I computed refractive index and density for 8 crystals of space group R3m that contain nitrogen with PBE, using VASP 6.6.1. The results are in the table.

```
crystal    long-wavelength refractive index  density (g/cm³)
ScAlGa2N4                             2.877            5.613
GeSnN2                                2.795            5.085
ScGaN2                                2.591            4.467
ScBN2                                 2.775            3.435
NaNO3                                 1.507            2.187
KNO3                                  1.460            2.023
LiNO3                                 1.507            1.816
NaCNO                                 1.464            1.815
```

The density ranges from 1.815 g/cm³ for NaCNO to 5.613 g/cm³ for ScAlGa2N4. The refractive index and the density tend to rise together in this table. ScBN2 and ScGaN2 go against this. ScBN2 has the higher refractive index (2.775 against 2.591), yet its density is lower: 3.435 g/cm³ against 4.467 g/cm³. The 4 crystals that contain oxygen have a mean density of 1.960 g/cm³. The others average 4.650 g/cm³. Compare GeSnN2 and ScBN2: refractive index 2.795 and 2.775, nearly equal. Density 5.085 g/cm³ and 3.435 g/cm³, clearly apart.